# Change in volume per atom and distance to the site's neighbours across point defects in crystals that contain carbon

The change in volume per atom and distance to the site's neighbours in this table came from SevenNet-l3i5 calculations run in SevenNet 0.13.0, one for each of the 9 point defects in crystals that contain carbon.

```
crystal,crystal structure,defect,change in volume (%),mean distance to neighbours (Å)
TaNb2CN2,P-6m2,"V-doped, cell of 24 atoms",-1.405,2.24
NbC,rock salt,"Mn-doped, cell of 32 atoms",-1.076,2.19
Ti10Ga6C,P-31m,5% Ta,0.562,2.72
ZrNbCN,P4/mmm,12.5% V,-2.162,2.17
NaC,I4_1/acd,6.25% Sr,2.895,2.75
CoNiC2O6,R-3,"Al-doped, cell of 40 atoms",-1.061,1.96
MoC,WC type,5.56% Mn,-0.821,2.16
Al2CS,R3m,"Sb-doped, cell of 28 atoms",2.341,2.60
Si2Ge2SnC,P3m1,25% Ga,0.775,2.45
```

We saw distance to the site's neighbours follow change in volume per atom in the main, so that a larger change in volume per atom usually went with a larger distance to the site's neighbours. One exception was MoC with 5.56% Mn against V-doped TaNb2CN2. MoC with 5.56% Mn had the larger change in volume per atom (-0.821 % against -1.405 %), yet its distance to the site's neighbours was smaller, 2.16 Å against 2.24 Å.

Likewise, when we put Al-doped CoNiC2O6 next to ZrNbCN with 12.5% V, Al-doped CoNiC2O6 had the larger change in volume per atom at -1.061 % compared with -2.162 %, but for distance to the site's neighbours it was the other way round from what the trend suggested, with 1.96 Å for Al-doped CoNiC2O6 being smaller than 2.17 Å for ZrNbCN with 12.5% V. NaC with 6.25% Sr stood out with the largest change in volume per atom of the set, 2.895 %, and ZrNbCN with 12.5% V with the smallest change in volume per atom, -2.162 %. Among the 3 crystals that contain niobium, the average change in volume per atom was -1.548 %, against 0.782 % among all the others.